Films that contain zinc: computed electron affinity and mean nearest-neighbour distance

We calculated electron affinity and mean nearest-neighbour distance for 10 films that contain zinc with PBEsol in GPAW, and the results are collected in the table below.

```
crystal	crystal structure	film	electron affinity (eV)	mean nearest-neighbour distance (Å)
ZnCd4Se3S2(100)	Imm2	6.2 Å	4.09	2.4468
Zn2AsI(11-20)	P3m1	8.3 Å	3.62	2.4427
ZnSe(10-10)	wurtzite	10.4 Å	3.95	2.3898
ZnPbS2(010)	Cm	3.7 Å	3.03	2.3563
Zn2TeS(11-20)	R3m	6.1 Å	3.80	2.3523
ZnHgS2(11-20)	R3m	5.9 Å	4.29	2.3225
MgZn2S3(11-20)	P3m1	5.8 Å	3.37	2.2890
Zn3BeSeS3(11-20)	P3m1	9.4 Å	3.32	2.2217
BaZnSO(100)	Cmcm	3.9 Å	2.21	2.1451
ZnCdO2(11-20)	R3m	5.0 Å	4.64	1.9397
```

- For electron affinity, the range runs from 2.21 eV for BaZnSO(100) up to 4.64 eV for ZnCdO2(11-20).
- We could not find any clear link between electron affinity and mean nearest-neighbour distance in these results.
- Crystals that contain sulfur (7 of them) average 3.44 eV in electron affinity, compared with 4.07 eV for the remainder.